# Table of net spin moment per atom, degree of spin polarisation near the Fermi level and density of states near the Fermi level for crystals that contain tellurium

Please find below the net spin moment per atom, degree of spin polarisation near the Fermi level and density of states near the Fermi level of 8 crystals that contain tellurium, which I calculated with vdW-DF-cx in SIESTA 5.4.2. The crystal structures had been relaxed beforehand with PBE+D3(BJ).

| crystal | structure | net moment per atom (μB) | degree of spin polarisation (%) | DOS within 0.2 eV of the Fermi level (states/eV per atom) |
|---|---|---|---|---|
| CrWGe2Te6 | R3 | 0.26 | 4.2 | 0.75 |
| VTe2 | CdI2 type | 0.24 | 5.8 | 0.68 |
| V2TeSeS2 | P3m1 | 0.26 | 8.7 | 0.55 |
| Mo2PTe2 | R-3m | 0.07 | 16.8 | 1.05 |
| VReTeS3 | P3m1 | 0.10 | 24.6 | 0.73 |
| VPtTe2Se2 | Cm | 0.15 | 40.3 | 0.50 |
| HfVTe4 | P2/m | 0.22 | 61.4 | 0.53 |
| VPt2Te2Se4 | P-3m1 | 0.16 | 69.7 | 0.51 |

Crystals with a higher degree of spin polarisation near the Fermi level tend, on the whole, to have a lower density of states near the Fermi level. An exception can be seen in Mo2PTe2, whose degree of spin polarisation near the Fermi level (16.8 %) is higher than that of VTe2 (5.8 %), while its density of states near the Fermi level (1.05 states/eV per atom) is higher than that of VTe2 (0.68 states/eV per atom). In the table, Mo2PTe2 has the highest density of states near the Fermi level and VPtTe2Se2 the lowest density of states near the Fermi level, with values of 1.05 states/eV per atom and 0.50 states/eV per atom respectively. The 3 crystals that contain selenium have a mean density of states near the Fermi level of 0.52 states/eV per atom, the others one of 0.75 states/eV per atom.